The table below lists 8 crystals of space group I-4m2. For each crystal it gives the effective hole mass and elastic constant C44. All values were calculated with PBEsol in VASP.

```json
[
  {"crystal": "Al2Ga2InAs5", "hole mass (mₑ)": 0.12, "C44 (GPa)": 48},
  {"crystal": "AlGa2SbP2", "hole mass (mₑ)": 0.16, "C44 (GPa)": 50},
  {"crystal": "Al2InP2N", "hole mass (mₑ)": 0.19, "C44 (GPa)": 51},
  {"crystal": "Al2Ga2B3As7", "hole mass (mₑ)": 0.19, "C44 (GPa)": 67},
  {"crystal": "SiGe", "hole mass (mₑ)": 0.14, "C44 (GPa)": 68},
  {"crystal": "YTaSiGeO8", "hole mass (mₑ)": 2.50, "C44 (GPa)": 76},
  {"crystal": "ScNbSiGeO8", "hole mass (mₑ)": 3.21, "C44 (GPa)": 94},
  {"crystal": "YTaSi2O8", "hole mass (mₑ)": 2.43, "C44 (GPa)": 94}
]
```

Now split the table into two groups. 3 crystals contain oxygen. Their mean elastic constant C44 is 88 GPa. The remaining crystals have a mean elastic constant C44 of 57 GPa. A pattern appears when we sort by effective hole mass. As the effective hole mass becomes larger, the elastic constant C44 mostly becomes higher. Some crystals may break the pattern. Take Al2InP2N and SiGe as a counterexample. Their effective hole mass values are 0.19 mₑ and 0.14 mₑ. Their elastic constant C44 values are 51 GPa and 68 GPa. So Al2InP2N has the larger effective hole mass, but its elastic constant C44 is lower.